Calculated values of Poisson's ratio and Debye temperature for crystals that contain iridium

For 14 crystals that contain iridium, the Poisson's ratio and Debye temperature were calculated with SevenNet-0 using SevenNet. The results are tabulated below. Some of the crystals here exist only on paper, and the calculations did not indicate which of them can be made.

```
crystal     structure  Poisson's ratio  elastic Debye temperature (K)
LiCoIrSi         R-3m            0.355                          354.1
Al5CuIr         P-6m2            0.384                          300.4
Ni3IrSi3Ge         Pm            0.398                          298.3
Al4Ni2IrRu       R-3m            0.406                          318.7
Pd3IrSi3Ge         Pm            0.402                          220.9
GaIr        CsCl type            0.456                          155.0
V5Ir             Cmmm            0.409                          321.9
TaIrO4         Pmn2_1            0.381                          335.8
Ni3IrSi4           Pm            0.387                          336.4
Al3CoIr2         C2/m            0.428                          236.4
PtIrSi2        Pmn2_1            0.403                          227.1
Al4NiPtIr2         Pm            0.407                          246.9
MnIr           P4/mmm            0.328                          325.9
FeNiPtIr         P2/m            0.396                          268.7
```

Across the table, the Debye temperature ranged from 155.0 K for GaIr to 354.1 K for LiCoIrSi. In general, the Poisson's ratio was lower where the Debye temperature was higher. An exception appeared between V5Ir and Pd3IrSi3Ge. The Debye temperature was 321.9 K for V5Ir and 220.9 K for Pd3IrSi3Ge, but the Poisson's ratio was 0.409 and 0.402, so the Poisson's ratio of V5Ir was higher. Al4Ni2IrRu and FeNiPtIr did not follow the tendency either. Although Al4Ni2IrRu had the higher Debye temperature, 318.7 K to 268.7 K, its Poisson's ratio of 0.406 was higher than the 0.396 found for FeNiPtIr.